The table lists the elastic constant C13 and elastic constant C12 of 17 crystals of space group I4_1/amd, as calculated with MACE-MPA-0 in MACE. The mean atomic mass is given by the formula of each crystal and does not come from the calculations.

| crystal | C13 (GPa) | C12 (GPa) | mean atomic mass (u) |
|---|---|---|---|
| LiInSe2 | 18.9 | 25.33 | 69.9 |
| NaReO4 | 28.9 | 8.52 | 45.5 |
| Li4PbN2 | 29.8 | 22.94 | 37.6 |
| MgMoO4 | 60.8 | 109.42 | 30.7 |
| NbBS4 | 73.7 | 48.01 | 38.7 |
| YBiO4 | 79.2 | 52.94 | 60.3 |
| LuNbO4 | 81.1 | 105.03 | 55.3 |
| YSbO4 | 82.3 | 55.32 | 45.8 |
| LuTaO4 | 88.6 | 101.23 | 70.0 |
| SnO2 | 88.7 | 53.20 | 50.2 |
| ScNO4 | 97.0 | 54.13 | 20.5 |
| YScN2 | 98.2 | 96.85 | 40.5 |
| CaZnO2 | 98.6 | 58.32 | 34.4 |
| ZrO2 | 114.7 | 105.40 | 41.1 |
| CoPtSi4 | 137.2 | 146.55 | 61.1 |
| CoCu | 138.3 | 126.85 | 61.2 |
| MnZnO2 | 147.5 | 138.72 | 38.1 |

In most cases, the crystals with a higher elastic constant C13 are also those with a higher elastic constant C12. An exception is found in ScNO4 and MgMoO4: although the elastic constant C13 of ScNO4 is higher (97.0 GPa against 60.8 GPa), its elastic constant C12 is lower than that of MgMoO4 (54.13 GPa against 109.42 GPa). Among these crystals, the elastic constant C12 of CoPtSi4 is the highest, at 146.55 GPa. That of NaReO4 is the lowest, at 8.52 GPa.